### Crystals of three elements, minimum optical phonon frequency, maximum zone-centre phonon frequency without LO shift and mean nearest-neighbour distance

I calculated the minimum optical phonon frequency, maximum zone-centre phonon frequency without LO shift and mean nearest-neighbour distance of 13 crystals of three elements with PET-MAD-S 1.6+D3(BJ), using UPET, and collected the results in the table below. Note on the mean atomic mass: it is derived from the formula, not from the calculations.

```
crystal       structure  mean atomic mass (u)  min. optical phonon at Γ (cm⁻¹)  max. phonon at Γ, no LO shift (cm⁻¹)  mean nearest-neighbour distance (Å)
ScAlN2             R-3m                 24.99                            248.6                                   736                               2.0969
Nb4As3P              C2                 78.42                            124.6                                   349                               2.5697
ZnSiO3             C2/m                 28.29                            111.7                                   937                               1.7538
YPtBi      half-Heusler                164.32                            114.9                                   162                               2.8830
Ga8As7P            P3m1                 69.58                             30.5                                   361                               2.4233
AuBiCl4            Cmmm                 91.29                           −106.5                                   286                               2.6755
Si2GeC            I-42d                 35.20                            163.5                                   680                               2.0412
NaTaO3              R-3                 50.39                            104.4                                   772                               1.9977
GaAsS4              I-4                 45.48                             99.9                                   409                               2.1975
ZnGeBr6              R3                 77.18                             63.5                                   246                               2.5147
ZrNF       half-Heusler                 41.41                            243.4                                   544                               2.2340
GaInTe3        P6_3/mmc                113.47                           −127.0                                   219                               2.8302
Nb2Sn3S10          C2/m                 57.50                             37.2                                   362                               2.4859
```

In this table YPtBi reaches the largest mean nearest-neighbour distance, 2.8830 Å, while ZnSiO3 has the smallest mean nearest-neighbour distance, 1.7538 Å. Most crystals with a larger mean nearest-neighbour distance come out with a lower maximum zone-centre phonon frequency without LO shift. Against this tendency, the maximum zone-centre phonon frequency without LO shift of ScAlN2 (736 cm⁻¹) is higher than that of Si2GeC (680 cm⁻¹), although ScAlN2 has a larger mean nearest-neighbour distance (2.0969 Å against 2.0412 Å). A note on the phonon frequencies: negative entries stand for imaginary frequencies, and any such entry means that the structure is unstable in this form.